### Values of surface energy and mean nearest-neighbour distance for films that contain indium

Each row holds one of 12 films that contain indium. The columns give surface energy and mean nearest-neighbour distance. The values come from calculations with PET-OMat-S in UPET 0.3.1.

| crystal | crystal structure | film | surface energy (J/m²) | mean nearest-neighbour distance (Å) |
|---|---|---|---|---|
| InSnBi(100) | I4mm | 7.2 Å | 0.2 | 3.14 |
| ZnAlInO4(11-20) | R3m | 4.9 Å | 1.1 | 1.91 |
| Al2In3As2P3(010) | Cm | 6.1 Å | 0.6 | 2.45 |
| AlIn2As3(11-20) | P3m1 | 8.4 Å | 0.5 | 2.56 |
| InPd2Sb(100) | Pmma | 7.9 Å | 0.5 | 2.72 |
| InN(001) | rock salt | 9.4 Å | 0.7 | 2.33 |
| Al2GaInP4(010) | Cm | 3.9 Å | 0.6 | 2.34 |
| ZnIn2(101) | I4/mcm | 10.9 Å | 0.4 | 2.87 |
| Cr2In(101) | I4/mmm | 8.6 Å | 1.5 | 2.51 |
| YSc2In2N5(110) | I4mm | 4.7 Å | 0.8 | 2.22 |
| AlInAsP(100) | Pmn2_1 | 8.2 Å | 0.6 | 2.43 |
| AlInP2(11-20) | R3m | 6.1 Å | 0.7 | 2.40 |

Of the crystals in the table, InSnBi(100) has the largest mean nearest-neighbour distance, at 3.14 Å. The smallest mean nearest-neighbour distance belongs to ZnAlInO4(11-20), at 1.91 Å. A higher surface energy mostly goes with a smaller mean nearest-neighbour distance. This is a tendency, not a strict rule. Compare Cr2In(101) with Al2GaInP4(010). The surface energy of Cr2In(101) is higher: 1.5 J/m² against 0.6 J/m². The mean nearest-neighbour distance of Cr2In(101) is larger: 2.51 Å against 2.34 Å.